We calculated the Young's modulus and maximum zone-centre phonon frequency without LO shift of 9 crystals of space group R-3m that contain nitrogen at the PET-MAD-S 1.6+D3(BJ) level with UPET 0.3.1. The values are listed in the table below.

```
crystal     Young's modulus (GPa)  max. phonon at Γ, no LO shift (cm⁻¹)
ZnGeN2                      286.4                                683.40
Si3Ge3N8                    507.6                                945.51
Sc2Al2InN5                  384.8                                736.63
Sc2Al2GaN5                  415.9                                757.50
SiGe5N8                     446.2                                885.79
MgGeN2                      392.2                                744.63
YSc2Al2N5                   356.9                                745.37
YAlN2                       284.6                                681.44
V3Al3N8                     326.5                                845.59
```

The Young's modulus ranges from 284.6 GPa for YAlN2 to 507.6 GPa for Si3Ge3N8. In most cases, a crystal whose Young's modulus is higher also has a maximum zone-centre phonon frequency without LO shift that is higher. The trend does not hold for MgGeN2 and V3Al3N8. The Young's modulus is higher for MgGeN2 (392.2 GPa) than for V3Al3N8 (326.5 GPa), but the maximum zone-centre phonon frequency without LO shift of MgGeN2, 744.63 cm⁻¹, is lower than the 845.59 cm⁻¹ of V3Al3N8.